### Comparison of crystals of space group P3m1 by density and volume per atom

For 12 crystals of space group P3m1, the table gives the density and volume per atom. These are calculated values, obtained with MACE-MPA-0+D3(BJ) in MACE 0.3.16. No calculation is behind the mean atomic mass. It is fixed by the composition given in the formula.

| crystal | density (g/cm³) | mean atomic mass (u) | volume per atom (Å³) |
|---|---|---|---|
| Al3P2N | 2.6 | 26.15 | 16.7 |
| CdZnS2 | 4.5 | 60.48 | 22.3 |
| ScGaS3 | 3.3 | 42.17 | 21.0 |
| ScAlN2 | 3.4 | 24.99 | 12.1 |
| MgZn5O6 | 5.1 | 37.27 | 12.1 |
| MgBeO2 | 2.9 | 16.33 | 9.5 |
| ZnSnO2 | 6.0 | 54.02 | 14.9 |
| HfSnSe2S2 | 6.1 | 86.54 | 23.4 |
| MgZn3O4 | 4.9 | 35.56 | 12.1 |
| VGaC2 | 5.1 | 36.17 | 11.7 |
| Y2CdSe4 | 4.4 | 86.59 | 33.0 |
| W2SeS3 | 8.1 | 90.47 | 18.5 |

Looking down the table, you will see that a larger volume per atom mostly comes with a higher mean atomic mass, although not in every case. MgZn5O6 runs against this trend. Its mean atomic mass is higher than that of Al3P2N (37.27 u against 26.15 u), yet its volume per atom is smaller (12.1 Å³ against 16.7 Å³).

Likewise, VGaC2 has a higher mean atomic mass than ScAlN2 (36.17 u and 24.99 u), while its volume per atom of 11.7 Å³ is smaller than the 12.1 Å³ found for ScAlN2. The mean atomic mass barely separates HfSnSe2S2 from Y2CdSe4, 86.54 u against 86.59 u, while the volume per atom does: 23.4 Å³ for HfSnSe2S2 and 33.0 Å³ for Y2CdSe4.